This page collects Debye temperature and volume per atom for 10 crystals that contain cobalt. All values come from SevenNet-l3i5 calculations in SevenNet.

```
crystal           elastic Debye temperature (K)  volume per atom (Å³)
CoAgSb4 (P2_1/c)                         169.49                  23.2
MgCoCu2O4 (Cm)                           289.36                  12.0
CoNi2WSi8 (P2/m)                         307.10                  13.9
FeCoNiPd (P2/m)                          383.25                  12.3
Al8Co3Ir5 (Pmmm)                         383.34                  12.9
AlCoCu2 (Cmmm)                           398.51                  12.2
CoNiO3 (R3c)                             405.49                   9.2
MnAlCoCu (P4mm)                          410.60                  12.2
CoCu (R-3m)                              416.66                  11.5
MnFeCo6 (P4/mmm)                         440.32                  10.7
```

As a rule, where the volume per atom is larger, the Debye temperature is lower. Compare Al8Co3Ir5 with MgCoCu2O4: Al8Co3Ir5 has the larger volume per atom, 12.9 Å³ against 12.0 Å³, while its Debye temperature of 383.34 K is higher than the 289.36 K of MgCoCu2O4. A nearly equal volume per atom (12.0 Å³ for MgCoCu2O4, 12.2 Å³ for MnAlCoCu) does not bring a similar Debye temperature here, since the values are 289.36 K and 410.60 K. Of all crystals in the table, MnFeCo6 has the highest Debye temperature (440.32 K) and CoAgSb4 the lowest (169.49 K).

These results say nothing about whether every crystal here can actually be made. Some exist only on paper.